## Table of distance to the site's neighbours, maximum gap near the Fermi level and substitution energy, point defects in crystals that contain niobium

For 7 point defects in crystals that contain niobium, the distance to the site's neighbours, maximum gap near the Fermi level and substitution energy were calculated with r2SCAN in the unnamed code. The values are given below.

| crystal | crystal structure | defect | mean distance to neighbours (Å) | max. gap near the Fermi level (eV) | substitution energy (eV) |
|---|---|---|---|---|---|
| K2NbSbO6 | Pmm2 | Sr-doped, cell of 40 atoms | 2.78 | 1.08 | -2.79 |
| NbAu3Te4 | P-43m | Pb-doped, cell of 32 atoms | 3.05 | 0.76 | 1.50 |
| Li3NbS4 | P-43m | Ag-doped, cell of 32 atoms | 2.58 | 2.79 | 1.91 |
| LiNbO3 | R3c | Br-doped, cell of 40 atoms | 2.53 | 3.01 | 5.03 |
| NbGaO4 | C2/m | Se-doped, cell of 36 atoms | 2.36 | 2.32 | 5.14 |
| NbAlO4 | Pbcn | Zn-doped, cell of 48 atoms | 2.03 | 3.16 | 6.39 |
| Sr2NbAlO6 | Fm-3m | Pb-doped, cell of 40 atoms | 2.18 | 1.99 | 9.11 |

Where the distance to the site's neighbours is larger, the substitution energy is mostly lower. Against the tendency, the substitution energy of Pb-doped NbAu3Te4 is higher than that of Sr-doped K2NbSbO6 (1.50 eV against -2.79 eV), although Pb-doped NbAu3Te4 has the larger distance to the site's neighbours (3.05 Å against 2.78 Å). Pb-doped Sr2NbAlO6 has the highest substitution energy (9.11 eV) and Sr-doped K2NbSbO6 the lowest substitution energy (-2.79 eV).